Calculated mean nearest-neighbour distance, maximum atomic spin moment, formation energy and density for crystals of space group Cmmm

Calculations with PBE in VASP were carried out for 9 crystals of space group Cmmm, and the resulting mean nearest-neighbour distance, maximum atomic spin moment, formation energy and density are collected in the table.

```
crystal     mean nearest-neighbour distance (Å)  max. spin moment of an atom (μB)  formation energy (eV/atom)  density (g/cm³)
LaNi2Pt3                                 2.6683                              0.30                      -0.626           13.505
CrNiPdPt                                 2.5978                              2.38                      -0.004           12.416
Cd2Co2N                                  2.1646                              0.71                       0.369            8.469
Ta2VO6                                   1.9861                              2.01                      -2.625            8.090
Fe14CoNi                                 2.4589                              2.54                      -0.007            8.088
BaSr2Ru3O9                               2.1462                              1.30                      -1.778            6.613
ZrCr3N4                                  2.1048                              2.68                      -0.728            6.383
CoPdF4                                   2.0396                              2.58                      -1.401            5.069
CrCoF4                                   2.0147                              3.36                      -2.006            4.255
```

Density and maximum atomic spin moment run roughly against each other: the crystals with a higher density mostly have a smaller maximum atomic spin moment. Exceptions exist, such as CrNiPdPt compared with BaSr2Ru3O9. The density of CrNiPdPt (12.416 g/cm³) is higher than that of BaSr2Ru3O9 (6.613 g/cm³), but its maximum atomic spin moment (2.38 μB) is larger than 1.30 μB. Of all entries, CrCoF4 has the largest maximum atomic spin moment, at 3.36 μB, while LaNi2Pt3 has the smallest maximum atomic spin moment, at 0.30 μB.

As PBE typically overestimates volumes slightly, the calculated densities are expected to be slightly too low.